For 11 crystals that contain selenium, the minimum optical phonon frequency and density were calculated with MACE-MPA-0, using MACE. The results are collected in the table that follows.

```
crystal     structure  min. optical phonon at Γ (cm⁻¹)  density (g/cm³)
Ge3TeSeS           Cm                             37.8              5.0
Mg7Se6S          Imm2                             40.1              3.0
La2CuP2Se       P-6m2                             31.5              4.3
Hf3SnSe8           P2                             32.2              6.9
W3SeO12          Pmmm                           -314.6              6.2
Na2La2SeO3       Imm2                             56.8              4.2
KInSe2          I-42d                             45.7              3.8
Li2SeO4          Cmcm                             84.5              3.2
MgPb6Se7         R-3m                             22.6              7.5
ScInGeSe4       I-4m2                            -55.2              5.3
CsSe2O6         Fd-3m                           -216.5              5.1
```

As a rule, though not without exceptions, the density falls as the minimum optical phonon frequency rises. One departure from the rule concerns Hf3SnSe8 and CsSe2O6. Although Hf3SnSe8 has the higher minimum optical phonon frequency (32.2 cm⁻¹, compared with -216.5 cm⁻¹), its density of 6.9 g/cm³ is higher than the 5.1 g/cm³ of CsSe2O6. Among these crystals, MgPb6Se7 has the highest density, at 7.5 g/cm³, and Mg7Se6S the lowest, at 3.0 g/cm³. A negative entry among the phonon frequencies above should be read as an imaginary frequency. Such a frequency shows that the crystal is not stable in the arrangement considered here.